This table covers 9 films that contain gallium. Their work function, mean nearest-neighbour distance and density of states near the Fermi level were obtained from calculations with PBEsol in GPAW.

| crystal | crystal structure | film | work function (eV) | mean nearest-neighbour distance (Å) | DOS within 0.2 eV of the Fermi level (states/eV per atom) |
|---|---|---|---|---|---|
| AlGa2Co4Sn(110) | – | 8 Å, Sn at the surface | 4.62 | 2.431 | 0.57 |
| GaIn2Te2Se(11-20) | P3m1 | 6.3 Å | 4.61 | 2.768 | 0.18 |
| GaSb(100) | I-4m2 | 13.6 Å | 4.35 | 2.793 | 0.44 |
| TiGaNi(10-10) | P-62m | 5.8 Å | 4.31 | 2.460 | 1.23 |
| Ga4Pt(110) | Ccce | 10.1 Å | 4.16 | 2.501 | 0.35 |
| Al4Ga(001) | C2/m | 12.1 Å | 4.13 | 2.743 | 0.33 |
| ZrGa2(010) | Cmmm | 19.2 Å | 4.00 | 2.767 | 0.37 |
| YGa3(111) | Cu3Au type | 9.7 Å | 3.96 | 2.910 | 0.39 |
| Al3GaTl(001) | – | 12 Å, Tl at the surface | 3.70 | 2.826 | 0.37 |

No consistent trend connects the density of states near the Fermi level with the mean nearest-neighbour distance in this table.